For 7 point defects in crystals that contain boron I give here the maximum gap near the Fermi level and maximum atomic spin moment. The values come from my own calculations with HSE06@PBE, run in GPAW. Before these calculations I relaxed the crystal structures with a different method, PBE.

| crystal | crystal structure | defect | max. gap near the Fermi level (eV) | max. spin moment of an atom (μB) |
|---|---|---|---|---|
| AlBO3 | R-3c | Ge-doped, cell of 40 atoms | 4.006 | 0.26 |
| CsBe2BO3F2 | R32 | Ge-doped, cell of 36 atoms | 3.332 | 0.19 |
| GaBO3 | R-3c | B vacancy, cell of 39 atoms | 2.825 | 0.51 |
| Al2GaBN4 | Aem2 | N interstitial, cell of 33 atoms | 2.584 | 0.25 |
| AlBN2 | Cm | B interstitial, cell of 33 atoms | 1.980 | 0.09 |
| Al3GaB2N6 | Cm | Al interstitial, cell of 37 atoms | 1.422 | 0.08 |
| B3SbP2 | P3m1 | P vacancy (site 1 of 2), cell of 23 atoms | 0.931 | 0.13 |

I find the largest maximum gap near the Fermi level for Ge-doped AlBO3 and the smallest for the P vacancy in B3SbP2, at 4.006 eV and 0.931 eV respectively. A larger maximum atomic spin moment mostly goes with a larger maximum gap near the Fermi level in this table. The B vacancy in GaBO3 has a larger maximum atomic spin moment than Ge-doped AlBO3 (0.51 μB against 0.26 μB), yet its maximum gap near the Fermi level is smaller: 2.825 eV against 4.006 eV. I compared the 3 crystals that contain oxygen with the remainder. Their mean maximum gap near the Fermi level is 3.388 eV, that of the others 1.729 eV.